For 8 crystals that contain manganese I calculated the maximum atomic spin moment, Fermi velocity and density of states near the Fermi level with PBE+SOC, running the calculations in Elk. The results are in the table that follows. All structures come from an earlier relaxation with PBEsol.

```
crystal,max. spin moment of an atom (μB),mean Fermi velocity (×10⁵ m/s),DOS within 0.2 eV of the Fermi level (states/eV per atom)
MnAl (CsCl type),1.81,2.586,1.00
MnZn (CsCl type),2.76,3.096,0.49
MnNi (CsCl type),3.39,2.942,0.74
MnNiSe2 (P-3m1),3.51,3.384,0.44
MnAlCd2 (Heusler),3.51,3.898,0.59
MnAlAu2 (Heusler),3.72,7.214,0.39
MnAu (CsCl type),3.76,5.284,0.61
MnS (rock salt),3.90,5.705,0.61
```

As a tendency, the maximum atomic spin moment and the Fermi velocity rise together in this table. Compare MnNi with MnZn. Although MnNi has the larger maximum atomic spin moment, 3.39 μB against 2.76 μB, its Fermi velocity of 2.942 ×10⁵ m/s is lower than that of MnZn, 3.096 ×10⁵ m/s.